This exercise uses calculated data for 10 crystals that contain ruthenium. The table gives densities of states near the Fermi level, obtained with PBEsol in FLEUR MaX-R8.1. The geometries used here come from an earlier relaxation with PBE. The mean atomic mass is not a calculated result. It follows directly from the chemical formula.

```
crystal	mean atomic mass (u)	DOS within 0.2 eV of the Fermi level (states/eV per atom)
TaRu (CsCl type)	141.0	1.56
NiPtRu2 (C2/m)	114.0	1.49
MnPd2Ru (Pmmm)	92.2	1.13
NiAgRu (Fmm2)	89.2	1.54
Co2PdRuGe2 (P-6m2)	78.4	1.30
TiNbAl2Ru4 (R-3m)	74.9	0.57
Co3Cu5Ru2 (P-6m2)	69.7	0.85
FeCo2Ni2Ru (Pm)	65.4	1.36
AlNiCuRu (F-43m)	62.6	1.18
Co2NiRuSi4 (R-3m)	48.7	0.39
```

The density of states near the Fermi level and the mean atomic mass go roughly hand in hand here. A higher density of states near the Fermi level generally comes with a higher mean atomic mass. An example against the trend is FeCo2Ni2Ru compared with MnPd2Ru. With 1.36 states/eV per atom against 1.13 states/eV per atom, FeCo2Ni2Ru has the higher density of states near the Fermi level. Its mean atomic mass, however, is lower: 65.4 u against 92.2 u. The density of states near the Fermi level ranges from 0.39 states/eV per atom for Co2NiRuSi4 to 1.56 states/eV per atom for TaRu. So TaRu has the highest value, and Co2NiRuSi4 has the lowest. Compare TaRu and NiAgRu. Their densities of states near the Fermi level are nearly equal, 1.56 states/eV per atom and 1.54 states/eV per atom. Their mean atomic masses differ clearly, 141.0 u against 89.2 u.